## Calculated density of states near the Fermi level and work function of films with (100) faces

This table collects LDA results for the density of states near the Fermi level and work function of 9 films with (100) faces. I performed the calculations with CP2K. The structures used here had been relaxed beforehand with r2SCAN, a different method.

| crystal | crystal structure | film | DOS within 0.2 eV of the Fermi level (states/eV per atom) | work function (eV) |
|---|---|---|---|---|
| MgSc2Ga2(100) | P4/mbm | 3.6 Å | 1.2 | 3.56 |
| Ti3MoN2(100) | Imm2 | 4.1 Å | 0.8 | 3.74 |
| AlCu3(100) | Pmmn | 8.3 Å | 0.4 | 5.08 |
| Co2NiSi6(100) | I4/mmm | 7.5 Å | 0.6 | 5.21 |
| YNi2B2C(100) | I4/mmm | 3.5 Å | 0.6 | 4.49 |
| Cu3SbTe4(100) | I-42m | 6.0 Å | 0.5 | 5.10 |
| In3AsP2(100) | I4/mmm | 5.9 Å | 0.8 | 4.85 |
| CoNiSi4(100) | Pmmn | 7.5 Å | 0.4 | 5.18 |
| ZrAl3(100) | I4/mmm | 6.0 Å | 0.7 | 4.47 |

Across the table, the density of states near the Fermi level and the work function broadly move in opposite directions. Compare Co2NiSi6(100) and AlCu3(100). The density of states near the Fermi level of Co2NiSi6(100) is higher (0.6 states/eV per atom against 0.4 states/eV per atom), but its work function is larger (5.21 eV against 5.08 eV), contrary to the tendency.